## Computed values for crystals of space group C2: band gaps

For 7 crystals of space group C2, the band gaps were calculated with revPBE+D3(BJ) using CP2K 2026.2, and the results are collected in the following table. Before these calculations, the structures had been relaxed with PBEsol. The column for mean atomic mass comes from the chemical formula alone and not from the calculations.

| crystal | band gap (eV) | mean atomic mass (u) |
|---|---|---|
| Si2GeO6 | 4.617 | 25 |
| BPO4 | 3.749 | 18 |
| Si3SnO8 | 3.718 | 28 |
| SiGeS2O2 | 2.352 | 33 |
| Al2Ga2In2SbAs5 | 0.361 | 77 |
| AlGaInSb2As | 0.294 | 88 |
| AlGaInSbAs2 | 0.293 | 81 |

The band gap ranges from 0.293 eV for AlGaInSbAs2 to 4.617 eV for Si2GeO6. A larger band gap usually goes together with a lower mean atomic mass in this table.

A case that does not fit is that of Si2GeO6 and BPO4. The band gap is 4.617 eV for Si2GeO6 and 3.749 eV for BPO4, and the mean atomic mass is 25 u and 18 u, so the crystal with the larger band gap here has the higher mean atomic mass. The 3 crystals that contain indium have a mean band gap of 0.316 eV, compared with 3.609 eV for the others.

Band gaps calculated with revPBE+D3(BJ) are usually smaller than measured ones.